GPAW calculations at the LDA level provide the minimum direct gaps listed here for 20 crystals that contain zirconium. Relaxation of the structures had been done with PBEsol in advance. The column for mean atomic mass is derived from the formula alone.

| crystal | structure | mean atomic mass (u) | minimum direct gap (eV) |
|---|---|---|---|
| Li2ZrN2 | P-3m1 | 26.6 | 2.35 |
| ZrSi2O6 | C2 | 27.0 | 5.26 |
| ZrSiO4 | Cmmm | 30.6 | 1.08 |
| Zr3Si3N8 | P-6 | 33.6 | 2.06 |
| ZrTiO4 | R-3m | 33.8 | 1.80 |
| Zr2SiGeO8 | P3 | 34.3 | 4.57 |
| BaZrAl2O6 | P4/mmm | 37.9 | 2.08 |
| ZrHfTi2O8 | Pmm2 | 41.1 | 2.22 |
| ZrHfSiO6 | P2 | 43.8 | 4.66 |
| Zr2HfTiO8 | C222 | 44.7 | 2.96 |
| Sr2ZrSnO6 | I4/m | 48.1 | 4.04 |
| Zr3HfO8 | Pmm2 | 48.3 | 4.15 |
| Ba2ZrTiO6 | P4/mmm | 51.0 | 1.98 |
| ZrHfGe2O6 | Pmm2 | 51.1 | 1.87 |
| ZrHfO4 | C2 | 55.6 | 4.58 |
| ZrHfO4 | Pban | 55.6 | 4.23 |
| SrZr2PbO6 | Fm-3m | 57.3 | 3.02 |
| ZrHf3O8 | I-42m | 62.9 | 4.32 |
| Ba2ZrHfO6 | Fm-3m | 64.0 | 3.25 |
| ZrHfSnPbO6 | Imm2 | 69.2 | 2.03 |

Of all entries, ZrSi2O6 has the largest minimum direct gap, at 5.26 eV, and ZrSiO4 the smallest, at 1.08 eV. There is no clear link between mean atomic mass and minimum direct gap among these crystals. Averaged over the 4 crystals that contain titanium, the minimum direct gap is 2.24 eV. For the rest it is 3.35 eV. The mean atomic mass of ZrTiO4 is 33.8 u, close to the 34.3 u of Zr2SiGeO8, yet the minimum direct gap is 1.80 eV against 4.57 eV.